We calculated the surface energy and mean nearest-neighbour distance of 11 films that contain carbon using PBE as implemented in GPAW, and the results are collected in the following table.

| crystal | crystal structure | film | surface energy (J/m²) | mean nearest-neighbour distance (Å) |
|---|---|---|---|---|
| Si2GeC(11-20) | P3m1 | 7.0 Å | 0.3 | 2.059 |
| Cs3NbAl2C3(10-10) | P-62m | 5.4 Å | 0.4 | 2.388 |
| Li3LaSeC(11-20) | P3m1 | 10.1 Å | 0.6 | 2.320 |
| Nb2TeC(100) | Imm2 | 8.0 Å | 0.9 | 2.307 |
| Sc2SeC(11-20) | R-3m | 7.0 Å | 1.4 | 2.287 |
| ZrTaC2(110) | P4/mmm | 9.2 Å | 1.4 | 2.214 |
| HfC(001) | rock salt | 4.7 Å | 1.8 | 2.220 |
| TiNbC2(10-10) | R-3m | 3.6 Å | 2.8 | 2.055 |
| NbWMoC3(010) | Amm2 | 7.4 Å | 3.0 | 2.123 |
| WMoC(11-20) | R3m | 6.0 Å | 3.2 | 2.033 |
| TiTa2C3(10-10) | P-3m1 | 5.4 Å | 3.8 | 2.026 |

- Across the table, the mean nearest-neighbour distance generally runs opposite to the surface energy: where the surface energy is higher, the mean nearest-neighbour distance is usually smaller.
- Not all pairs follow the trend. For Sc2SeC(11-20), the surface energy is higher than for Si2GeC(11-20) (1.4 J/m² against 0.3 J/m²), while the mean nearest-neighbour distance of Sc2SeC(11-20) (2.287 Å) is larger than that of Si2GeC(11-20) (2.059 Å).
- The highest surface energy in the table is found for TiTa2C3(10-10), at 3.8 J/m², and the lowest for Si2GeC(11-20), at 0.3 J/m².